# Films with (100) faces compared by density of states near the Fermi level, work function, mean nearest-neighbour distance and surface energy

Each row of the table belongs to one of 19 films with (100) faces and shows its density of states near the Fermi level, work function, mean nearest-neighbour distance and surface energy, as Quantum ESPRESSO calculates them with LDA.

\begin{tabular}{lrrrrrr}
\hline
crystal & crystal structure & film & DOS within 0.2 eV of the Fermi level (states/eV per atom) & work function (eV) & mean nearest-neighbour distance (Å) & surface energy (J/m²) \\
\hline
YVAs4(100) & Pmn2\_1 & 3.5 Å & 0.9 & 4.545 & 2.50 & 1.04 \\
Ag2PdSn(100) & Pmmn & 9.3 Å & 0.4 & 4.946 & 2.74 & 1.06 \\
YAg2(100) & I4/mmm & 3.6 Å & 0.9 & 3.651 & 2.81 & 1.51 \\
Al2Cu(100) & I4/mcm & 5.9 Å & 0.4 & 4.721 & 2.46 & 1.54 \\
Au(100) & I4/mmm & 5.1 Å & 0.3 & 5.222 & 2.76 & 1.55 \\
TaRuO4(100) & Cmmm & 9.6 Å & 0.8 & 4.842 & 1.93 & 1.68 \\
Ta5VC6(100) & C2/m & 13.2 Å & 0.3 & 3.947 & 2.12 & 1.72 \\
CoHgPd2O4(100) & C2/m & 5.9 Å & 0.5 & 4.400 & 1.89 & 1.81 \\
CoNi2Pd3(100) & C2/m & 6.4 Å & 1.4 & 5.411 & 2.49 & 1.90 \\
CrCoAs(100) & P4/nmm & 8.8 Å & 1.0 & 4.823 & 2.34 & 2.14 \\
WO2(100) & rutile & 12.3 Å & 0.3 & 6.207 & 1.93 & 2.17 \\
TaAl2Ni(100) & I-4m2 & 5.6 Å & 0.7 & 4.552 & 2.57 & 2.23 \\
WMoN2(100) & Pnnm & 9.8 Å & 0.5 & 4.813 & 2.10 & 2.51 \\
TiSi(100) & Pnma & 9.6 Å & 0.6 & 3.244 & 2.42 & 2.75 \\
Ni3Mo(100) & Pmmn & 6.2 Å & 1.0 & 5.305 & 2.44 & 2.78 \\
WMoSi4(100) & C2/m & 11.7 Å & 0.4 & 4.614 & 2.53 & 2.79 \\
Ni6Pt(100) & C2/m & 5.0 Å & 1.8 & 5.027 & 2.38 & 2.99 \\
Co4Ru3(100) & C2/m & 4.1 Å & 2.2 & 5.182 & 2.35 & 3.25 \\
WMo(100) & Cmmm & 6.3 Å & 1.3 & 4.333 & 2.58 & 4.11 \\
\hline
\end{tabular}

The surface energy does not follow the mean nearest-neighbour distance in any clear way here. The smallest mean nearest-neighbour distance belongs to CoHgPd2O4(100) (1.89 Å), the largest mean nearest-neighbour distance to YAg2(100) (2.81 Å). With 2.57 Å and 2.58 Å, TaAl2Ni(100) and WMo(100) almost match in mean nearest-neighbour distance, yet they reach a surface energy of 2.23 J/m² and 4.11 J/m².